Computed formation energy, minimum direct gap and mean nearest-neighbour distance, crystals of space group R-3m that contain phosphorus

For 8 crystals of space group R-3m that contain phosphorus, formation energy, minimum direct gap and mean nearest-neighbour distance were calculated with r2SCAN, using VASP 6.6.1. The results are collected below. Unlike the other values, the mean atomic mass comes directly from the formula.

| crystal | formation energy (eV/atom) | minimum direct gap (eV) | mean nearest-neighbour distance (Å) | mean atomic mass (u) |
|---|---|---|---|---|
| BP | -0.3865 | 2.8 | 1.87 | 21 |
| CaP2C | -0.1513 | 1.0 | 1.97 | 29 |
| SrP2C | -0.2038 | 1.2 | 2.01 | 40 |
| K4CdP2 | -0.4661 | 1.3 | 2.92 | 47 |
| GaP | -0.3717 | 1.6 | 2.29 | 50 |
| CaLaPO | -2.3208 | 2.6 | 2.49 | 56 |
| LaZnPO | -2.1187 | 1.5 | 2.42 | 63 |
| Cs4HgP2 | -0.4824 | 1.3 | 3.10 | 113 |

Cs4HgP2 has the largest mean nearest-neighbour distance in the table (3.10 Å), and BP has the smallest mean nearest-neighbour distance (1.87 Å). Most crystals with a larger mean nearest-neighbour distance also have a higher mean atomic mass, with some exceptions. Compare K4CdP2 and LaZnPO. With 2.92 Å, the mean nearest-neighbour distance of K4CdP2 is larger than the 2.42 Å of LaZnPO, yet its mean atomic mass, 47 u, is lower than 63 u.